The workflow computed minimum direct gap, effective electron mass and effective hole mass for 9 crystals that contain phosphorus. It used PBEsol as the method and SIESTA 5.4.2 as the program. The results are collected in the following table. The calculations start from structures that had already been relaxed with PBE. The mean atomic mass is not a calculated result. It follows directly from the chemical formula.

```
crystal,minimum direct gap (eV),electron mass (mₑ),mean atomic mass (u),hole mass (mₑ)
Ga5As4P (I-4m2),0.4,0.03,67.9,0.066
GaInP2 (Cm),0.7,0.08,61.6,0.175
Al3BP4 (Cm),0.8,0.32,27.0,0.399
AlIn4P5 (R3m),0.8,0.07,64.1,0.161
Ga3In2P5 (I-4m2),1.0,0.07,59.4,0.163
Al2Ga3P5 (I-4m2),1.4,0.31,41.8,0.249
Al3InP4 (P3m1),1.6,0.38,40.0,0.355
AlGa4P5 (I-4),2.0,0.32,46.1,0.229
Zn2P2O7 (C2/m),4.2,0.41,27.7,1.504
```

The largest effective electron mass in the table is that of Zn2P2O7, 0.41 mₑ. The smallest is that of Ga5As4P, 0.03 mₑ. Crystals with a larger effective hole mass mostly have a larger effective electron mass as well. Al3BP4 and Al3InP4 are an example of an exception. Although the effective hole mass of Al3BP4 is larger, at 0.399 mₑ against 0.355 mₑ, its effective electron mass is smaller, at 0.32 mₑ against 0.38 mₑ. The mean effective electron mass is 0.16 mₑ for the 5 crystals that contain gallium and 0.29 mₑ for all others.